# Results for crystals with the rutile structure: band gaps

We calculate the band gaps of 8 crystals with the rutile structure with LDA in Elk 10.4.9, and the table below gives the results. The crystal structures come from an earlier relaxation with r2SCAN. The formula alone gives the mean atomic mass, so this column is not a calculated result.

| crystal | mean atomic mass (u) | band gap (eV) |
|---|---|---|
| SiSe2 | 62.0 | 0.00 |
| SiS2 | 30.7 | 0.00 |
| CaF2 | 26.0 | 6.49 |
| TiO2 | 26.6 | 1.79 |
| TiSe2 | 68.6 | 0.00 |
| SiO2 | 20.0 | 5.52 |
| PtO2 | 75.7 | 0.00 |
| SrCl2 | 52.8 | 4.87 |

The mean atomic mass tends to fall as the band gap rises: where the band gap is larger, the mean atomic mass is mostly lower. CaF2 and SiO2 go against this tendency: CaF2 has the larger band gap (6.49 eV against 5.52 eV), yet its mean atomic mass is higher, 26.0 u against 20.0 u.

LDA usually gives band gaps smaller than those measured.